Listed here are 6 crystals that contain silicon together with their net spin moment per atom and density. The calculations used PBE as implemented in Quantum ESPRESSO.

\begin{tabular}{lrrr}
\hline
crystal & structure & net moment per atom (μB) & density (g/cm³) \\
\hline
Ti3Co3Si2Ge & P-6 & 0.052 & 6.3 \\
CoRuSi2 & P2\_1 & 0.228 & 7.3 \\
VMn2Si & Heusler & 0.245 & 6.9 \\
NbMnSi & P-62m & 0.247 & 7.1 \\
YFe2ReSi2 & Cmmm & 0.560 & 8.2 \\
Fe6PtSi & P4/mmm & 1.799 & 9.6 \\
\hline
\end{tabular}

Crystals with a larger net spin moment per atom mostly have a higher density as well. VMn2Si and CoRuSi2 go against this: VMn2Si has the larger net spin moment per atom of the two (0.245 μB against 0.228 μB), yet its density is lower, 6.9 g/cm³ against 7.3 g/cm³. The density is highest for Fe6PtSi and lowest for Ti3Co3Si2Ge, at 9.6 g/cm³ and 6.3 g/cm³ respectively.